This entry collects the surface energy and density of states near the Fermi level of 8 films that contain selenium. The values are results of LDA calculations performed with CP2K.

\begin{tabular}{lrrrr}
\hline
crystal & crystal structure & film & surface energy (J/m²) & DOS within 0.2 eV of the Fermi level (states/eV per atom) \\
\hline
ScCoTeSe(11-20) & P3m1 & 5.5 Å & 1.032 & 0.969 \\
CuSe2(100) & Pnnm & 9.9 Å & 0.664 & 0.572 \\
NiTeSe(11-20) & P3m1 & 9.3 Å & 0.865 & 0.539 \\
MnSe(001) & rock salt & 10.2 Å & 0.546 & 0.498 \\
GeSb2Te2Se2(10-11) & R-3m & 7.1 Å & 0.404 & 0.363 \\
Cd2SeS(110) & P4/mmm & 8.3 Å & 0.454 & 0.169 \\
ScBSe3(100) & I-4m2 & 7.2 Å & 0.520 & 0.150 \\
Cu2GeSe3(010) & Imm2 & 17.5 Å & 0.470 & 0.127 \\
\hline
\end{tabular}

As a rule, the density of states near the Fermi level and the surface energy rise together in this table, although individual crystals may depart from this. Compare GeSb2Te2Se2(10-11) and ScBSe3(100): the density of states near the Fermi level is higher for GeSb2Te2Se2(10-11) (0.363 states/eV per atom against 0.150 states/eV per atom), whereas the surface energy of GeSb2Te2Se2(10-11) is lower (0.404 J/m² against 0.520 J/m²). This does not follow the tendency. Of the crystals listed, 3 contain tellurium. Their mean density of states near the Fermi level is 0.624 states/eV per atom, compared with 0.303 states/eV per atom for the others.